# Outward shift of the neighbours and defect formation energy for carbon vacancies in crystals that contain carbon: calculated values

Here we have 15 carbon vacancies in crystals that contain carbon. Their outward shift of the neighbours and defect formation energy were computed with LDA, using VASP.

```
crystal       crystal structure                                               defect  mean outward shift of neighbours (Å)  defect formation energy (eV)
Ta3Nb2C5                   C2/m            C vacancy (site 2 of 3), cell of 29 atoms                                  0.08                           0.4
ScZr2C3                  I4/mmm  C vacancy (next to 4 Sc and 2 Zr), cell of 29 atoms                                  0.13                          -0.7
Si4SnC5                     R3m            C vacancy (site 1 of 5), cell of 39 atoms                                  0.01                           3.6
SiC                         R3m            C vacancy (site 1 of 5), cell of 39 atoms                                  0.01                           3.5
Ti2CN                      R-3m                          C vacancy, cell of 31 atoms                                  0.07                           1.0
NbCr2Al2MoC2               P3m1  C vacancy (next to 3 Cr and 3 Mo), cell of 31 atoms                                 -0.09                           1.0
Hf3TiC4                    R-3m           C vacancy (next to 6 Hf), cell of 31 atoms                                  0.06                           1.5
LuNi2B2C                 I4/mmm                          C vacancy, cell of 29 atoms                                  0.01                           0.9
TaNbC                      P2/m  C vacancy (next to 4 Nb and 2 Ta), cell of 23 atoms                                  0.04                           3.1
TaSiC2                     P3m1            C vacancy (site 4 of 6), cell of 35 atoms                                  0.22                           2.2
TiC                 zinc blende                          C vacancy, cell of 31 atoms                                 -0.02                           0.4
Ti3NbC4                    R-3m           C vacancy (next to 6 Ti), cell of 31 atoms                                  0.08                           0.9
Al3InC3                   P-6m2            C vacancy (4-fold site), cell of 27 atoms                                  0.14                          -1.3
NbSiC2                   P6_3mc            C vacancy (4-fold site), cell of 31 atoms                                 -0.03                           0.2
TaNbC2                   P4/mmm  C vacancy (next to 2 Nb and 4 Ta), cell of 31 atoms                                  0.08                           0.6
```

The outward shift of the neighbours runs from -0.09 Å for the C vacancy in NbCr2Al2MoC2 up to 0.22 Å for the C vacancy in TaSiC2. There is no obvious pattern linking the defect formation energy to the outward shift of the neighbours in these results. We treat neutral defects only, with energies given for exchange of atoms with the pure elements.